Table of effective hole mass and effective electron mass for single layers

GPAW was used to calculate effective hole mass and effective electron mass at the GLLB-SC level for 16 single layers, and the table reports the values obtained. Structures used in these calculations had been relaxed with PBEsol.

| crystal | hole mass (mₑ) | electron mass (mₑ) |
|---|---|---|
| Ge2TeSe | 0.13 | 0.11 |
| ZrHfSe4 | 0.21 | 0.30 |
| GeS | 0.22 | 0.19 |
| Sc2Te2Se | 0.23 | 0.49 |
| GaIn2Sb3Te9 | 0.29 | 0.25 |
| Bi2Te3 | 0.37 | 0.11 |
| Ga3Sb3Te2Se6S | 0.39 | 0.31 |
| GaBCO | 0.40 | 0.55 |
| ZrHfTiSnS8 | 0.40 | 0.44 |
| ScBCO | 0.50 | 0.68 |
| WMoTe4 | 0.54 | 0.45 |
| GeSnBi4Te8 | 0.57 | 0.12 |
| BiSb3Te6 | 0.64 | 0.11 |
| BiSb3Te3Se3 | 0.67 | 0.12 |
| WMoO4 | 0.69 | 0.46 |
| BiSbTeSe2 | 0.83 | 0.13 |

- The largest effective hole mass in the table belongs to BiSbTeSe2 (0.83 mₑ), the smallest to Ge2TeSe (0.13 mₑ).
- From these data, no systematic connection between effective electron mass and effective hole mass can be stated.
- Averaged over the 5 crystals that contain bismuth, the effective hole mass is 0.62 mₑ. Averaged over the rest, it is 0.36 mₑ.